Crystals of space group I-4m2 that contain tellurium: lattice parameter a, Poisson's ratio, elastic constant C12 and elastic constant C13

The table lists the lattice parameter a, Poisson's ratio, elastic constant C12 and elastic constant C13 of 10 crystals of space group I-4m2 that contain tellurium, calculated with PBE in VASP.

| crystal | a (Å) | Poisson's ratio | C12 (GPa) | C13 (GPa) |
|---|---|---|---|---|
| MgCd4TeS4 | 4.282 | 0.3503 | 29.55 | 43 |
| Zn3Te2S | 4.213 | 0.2888 | 22.25 | 39 |
| Cd5Te2SeS2 | 4.442 | 0.3463 | 25.64 | 38 |
| Zn5Te2SeS2 | 4.116 | 0.2949 | 24.60 | 43 |
| Cd2HgTe3 | 4.701 | 0.3332 | 19.47 | 29 |
| MgCd2Te3 | 4.666 | 0.3331 | 19.64 | 29 |
| ZnCd2Te3 | 4.571 | 0.3187 | 19.48 | 31 |
| Zn2HgTe2Se | 4.372 | 0.3147 | 21.75 | 35 |
| CdHg4Te5 | 4.718 | 0.3323 | 18.39 | 29 |
| Hg5Te3Se2 | 4.620 | 0.3443 | 20.44 | 32 |

The elastic constant C12 ranges from 18.39 GPa for CdHg4Te5 to 29.55 GPa for MgCd4TeS4. For most crystals in the table, a higher elastic constant C12 is accompanied by a higher elastic constant C13. Against this tendency, the elastic constant C13 of Cd5Te2SeS2 (38 GPa) is lower than that of Zn3Te2S (39 GPa), even though the elastic constant C12 of Cd5Te2SeS2 (25.64 GPa) is higher than that of Zn3Te2S (22.25 GPa).